Below, 9 crystals with the cubic perovskite structure are compared by their net spin moment per atom, lattice parameter a and density. Every entry is a calculated result, obtained with PBE in GPAW.

```
crystal  net moment per atom (μB)  a (Å)  density (g/cm³)
TlNiF3                       0.00  4.140            7.488
LaFeTe3                      0.54  5.208            6.791
LaMnO3                       0.72  3.913            6.704
MnTlF3                       0.00  4.302            6.599
LaFeSe3                      0.58  4.845            6.301
BaVO3                        0.07  3.967            6.286
YFeO3                        0.52  3.782            5.917
LaFeS3                       0.55  4.591            4.992
KNiF3                        0.00  4.058            3.845
```

The lattice parameter a and the net spin moment per atom appear to vary independently of each other within this set. Among the 3 entries that contain fluorine, the mean net spin moment per atom is 0.00 μB. Among the other entries, it is 0.50 μB.